## Table of degree of spin polarisation near the Fermi level, net spin moment per atom and formation energy for crystals that contain zirconium

Here are 15 crystals that contain zirconium. The degree of spin polarisation near the Fermi level, net spin moment per atom and formation energy in each row come from PBE calculations run in VASP.

| crystal | structure | degree of spin polarisation (%) | net moment per atom (μB) | formation energy (eV/atom) |
|---|---|---|---|---|
| ZrHfVO6 | P3m1 | 100.00 | 0.11 | -2.932 |
| Sr2ZrRuO6 | I4/m | 98.68 | 0.20 | -2.570 |
| K2ZrNiO4 | F-43m | 94.94 | 0.26 | -1.728 |
| CaZrRuPbO6 | F-43m | 93.39 | 0.20 | -2.095 |
| ZrCrRu2 | P4/mmm | 73.08 | 0.56 | -0.130 |
| ZrCrCN | R3m | 52.70 | 0.60 | -0.710 |
| ZrCr4N5 | R-3m | 49.99 | 1.03 | -0.615 |
| Zr2CrB2 | P4/mbm | 47.64 | 0.18 | -0.495 |
| ZrCuN2 | R-3m | 38.89 | 0.17 | -0.469 |
| ZrCo6Mo | Pmm2 | 34.11 | 0.45 | -0.077 |
| Zr2FeCo3 | R-3m | 28.05 | 0.50 | -0.322 |
| ZrVH3 | Cmcm | 23.39 | 0.12 | -0.246 |
| ZrFe2 | cubic Laves | 15.16 | 1.02 | -0.293 |
| ZrNbMn | Imma | 11.57 | 0.09 | -0.100 |
| ZrV | Cmmm | 9.84 | 0.49 | 0.303 |

The degree of spin polarisation near the Fermi level ranges from 9.84 % for ZrV up to 100.00 % for ZrHfVO6. Crystals with a higher formation energy mostly have a lower degree of spin polarisation near the Fermi level. ZrCrRu2 and ZrCuN2 go against this. ZrCrRu2 has the higher formation energy, -0.130 eV/atom to -0.469 eV/atom, while its degree of spin polarisation near the Fermi level of 73.08 % is higher than the 38.89 % of ZrCuN2. Averaged over the 4 crystals that contain oxygen, the degree of spin polarisation near the Fermi level is 96.75 %. Over the remaining ones it is 34.95 %. These results say nothing about whether every crystal here can actually be made. Some exist only on paper.